We calculated the density, formation energy and mean nearest-neighbour distance of 11 crystals of two elements with MACE-MPA-0, using MACE. The results are shown in the table below. We should keep in mind that the mean atomic mass is not a calculated result. It is simply read off from the formula.

| crystal | structure | density (g/cm³) | formation energy (eV/atom) | mean atomic mass (u) | mean nearest-neighbour distance (Å) |
|---|---|---|---|---|---|
| TiTa3 | Cmmm | 13.697 | 0.0339 | 147.7 | 2.8361 |
| PtRu3 | P-6m2 | 14.503 | 0.0411 | 124.6 | 2.6568 |
| PbO | NiAs type | 10.218 | −1.0224 | 111.6 | 2.6302 |
| Cu3Pt | P-6m2 | 12.139 | −0.0575 | 96.4 | 2.5797 |
| NiRu2 | P-62m | 11.111 | 0.1121 | 86.9 | 2.6045 |
| Ge7Sn | Amm2 | 5.255 | 0.0302 | 78.4 | 2.4929 |
| ScNb | WC type | 5.617 | 0.1874 | 68.9 | 3.0431 |
| AlPd | P2_13 | 7.574 | −0.9172 | 66.7 | 2.5953 |
| La2O3 | P-3m1 | 6.553 | −3.6002 | 65.2 | 2.4411 |
| Si5Ge7 | Cm | 4.056 | 0.0087 | 54.1 | 2.4122 |
| GaP | wurtzite | 3.983 | −0.4247 | 50.3 | 2.3864 |

The mean atomic mass and the mean nearest-neighbour distance tend to go together here. In most cases, a crystal whose mean atomic mass is higher also has a mean nearest-neighbour distance that is larger, although there can be exceptions. We can see an exception when we compare PbO with ScNb. PbO has the higher mean atomic mass (111.6 u against 68.9 u), and yet its mean nearest-neighbour distance of 2.6302 Å is smaller than the 3.0431 Å of ScNb. The mean nearest-neighbour distance spans a range from 2.3864 Å for GaP up to 3.0431 Å for ScNb. These are the smallest and largest values in the table.